For 11 crystals of space group P3m1 that contain nitrogen, the lattice parameters a come from calculations with PBE in ABINIT 10.8.3. The table collects them. The mean atomic mass is not a result of the calculations. It follows from the formula.

| crystal | mean atomic mass (u) | a (Å) |
|---|---|---|
| InBN2 | 38.41 | 3.08 |
| InAlN2 | 42.45 | 3.34 |
| Al3Ga2BN6 | 26.27 | 3.08 |
| Hf2VCN2 | 74.66 | 3.18 |
| Al3InAsN3 | 39.09 | 3.41 |
| Ga2InN3 | 49.38 | 3.34 |
| AlBN2 | 16.45 | 2.86 |
| Ga3InAsN3 | 55.12 | 3.50 |
| Al3In2BN6 | 33.79 | 3.19 |
| ScAlGaN3 | 30.61 | 3.05 |
| InBPN | 42.65 | 3.38 |

Of all crystals in the table, Ga3InAsN3 has the largest lattice parameter a and AlBN2 the smallest. The mean atomic mass and the lattice parameter a tend to rise together. A higher mean atomic mass usually comes with a larger lattice parameter a. Compare Hf2VCN2 with Al3InAsN3. The mean atomic mass is 74.66 u for Hf2VCN2 and 39.09 u for Al3InAsN3. The lattice parameter a is 3.18 Å for Hf2VCN2 and 3.41 Å for Al3InAsN3, so it is smaller for the crystal with the higher mean atomic mass. The mean lattice parameter a is 3.32 Å for the 7 crystals that contain indium, and 3.04 Å for the others.

These calculations do not show whether all of these crystals can be made. Some exist only on paper.